### Computed band gap, mean nearest-neighbour distance and electron affinity for a set of films that contain zinc

The table lists the band gap, mean nearest-neighbour distance and electron affinity of 15 films that contain zinc, calculated with PBEsol in the unnamed code.

\begin{tabular}{lrrrrr}
\hline
crystal & crystal structure & film & band gap (eV) & mean nearest-neighbour distance (Å) & electron affinity (eV) \\
\hline
Mg2Zn3S5(11-20) & R3m & 3.9 Å & 3.09 & 2.2740 & 3.278 \\
Zn2SiO4(010) & Pbam & 9.4 Å & 2.07 & 1.8290 & 3.608 \\
Zn2BeSe2S(11-20) & P3m1 & 5.7 Å & 1.98 & 2.2338 & 3.938 \\
ZnGeO3(11-20) & R-3 & 10.0 Å & 1.88 & 1.8691 & 5.448 \\
Zn4CdTe4Se(100) & Imm2 & 8.6 Å & 1.72 & 2.5360 & 3.606 \\
Mg5Zn5Te6Se4(110) & – & 11 Å, Se at the surface & 1.71 & 2.5403 & 3.828 \\
Zn2Cd2SeS3(11-20) & R3m & 10.0 Å & 1.68 & 2.3752 & 4.176 \\
Mg3Zn2CdO6(10-10) & P31m & 14.9 Å & 1.57 & 1.9597 & 4.320 \\
Zn5Te4Se(11-20) & R3m & 6.4 Å & 1.52 & 2.5280 & 3.767 \\
Zn3Hg2S5(11-20) & – & 8 Å, S at the surface & 1.50 & 2.3306 & 4.388 \\
Zn3Hg2SeS4(11-20) & R3m & 7.9 Å & 1.43 & 2.3461 & 4.394 \\
Mg2Zn2HgSe5(100) & I-4m2 & 8.3 Å & 1.39 & 2.4612 & 4.167 \\
SrZnO2(010) & Pnma & 5.0 Å & 1.19 & 1.9925 & 2.921 \\
HgZnTe2(11-20) & R3m & 6.7 Å & 1.09 & 2.6401 & 3.981 \\
ZnO(100) & – & 11 Å, Zn at the surface & 0.97 & 1.8993 & 4.715 \\
\hline
\end{tabular}

No clear relation between the mean nearest-neighbour distance and the band gap was found in this table. A similar mean nearest-neighbour distance did not imply a similar band gap: ZnGeO3(11-20) (1.8691 Å) and ZnO(100) (1.8993 Å) had values of band gap of 1.88 eV and 0.97 eV, respectively.